We calculated the maximum zone-centre phonon frequency without LO shift and elastic constant C44 for 6 crystals that contain ruthenium with GFN1-xTB in tblite 0.8.0, and the results are listed below.

| crystal | max. phonon at Γ, no LO shift (cm⁻¹) | C44 (GPa) |
|---|---|---|
| Ru11W (R32) | 206.63 | 134 |
| NiRu7 (Im-3m) | 128.78 | 31 |
| NbRu11 (R32) | 223.57 | 132 |
| RuO2 (rutile) | 532.49 | 73 |
| TaRu11 (R32) | 212.11 | 145 |
| NbRu3O8 (R-3) | 454.32 | 44 |

Of all the crystals in the table, TaRu11 has the highest elastic constant C44, 145 GPa, and NiRu7 has the lowest, 31 GPa. Knowing the maximum zone-centre phonon frequency without LO shift of a crystal here does not tell you much about its elastic constant C44.